## Calculated density of states near the Fermi level, surface energy and work function for films with (101) faces

The table below lists the density of states near the Fermi level, surface energy and work function of 9 films with (101) faces, all calculated with PBEsol in Quantum ESPRESSO 7.5.

\begin{tabular}{lrrrrr}
\hline
crystal & crystal structure & film & DOS within 0.2 eV of the Fermi level (states/eV per atom) & surface energy (J/m²) & work function (eV) \\
\hline
FeO(101) & P4\_2/mmc & 9.7 Å & 0.75 & 0.60 & 5.0 \\
Zr4AuP(101) & P4/mcc & 4.1 Å & 1.05 & 1.75 & 3.7 \\
PdPb2(101) & I4/mcm & 4.4 Å & 0.47 & 0.65 & 4.1 \\
TlCu2Se2(101) & I4/mmm & 11.0 Å & 0.44 & 0.40 & 5.2 \\
AlPt3(101) & I4/mcm & 6.7 Å & 0.76 & 1.97 & 5.3 \\
CuO(101) & P4\_2/mmc & 10.1 Å & 0.59 & 0.73 & 5.4 \\
NiW(101) & P4/mmm & 10.8 Å & 0.80 & 2.67 & 5.2 \\
TiH2(101) & I4/mmm & 12.6 Å & 0.51 & 1.55 & 4.2 \\
TiGa(101) & P4/mmm & 9.1 Å & 1.06 & 1.76 & 4.4 \\
\hline
\end{tabular}

As a rule of thumb for this table, the density of states near the Fermi level is higher in crystals whose surface energy is higher. AlPt3(101) and Zr4AuP(101) go against this. Although AlPt3(101) has the higher surface energy of the two, 1.97 J/m² against 1.75 J/m², its density of states near the Fermi level is lower, 0.76 states/eV per atom against 1.05 states/eV per atom. The tendency does not hold for NiW(101) and TiGa(101) either. The surface energy is higher for NiW(101) (2.67 J/m²) than for TiGa(101) (1.76 J/m²), but the density of states near the Fermi level of NiW(101) is lower, 0.80 states/eV per atom as opposed to 1.06 states/eV per atom. The density of states near the Fermi level spans from 0.44 states/eV per atom for TlCu2Se2(101) to 1.06 states/eV per atom for TiGa(101).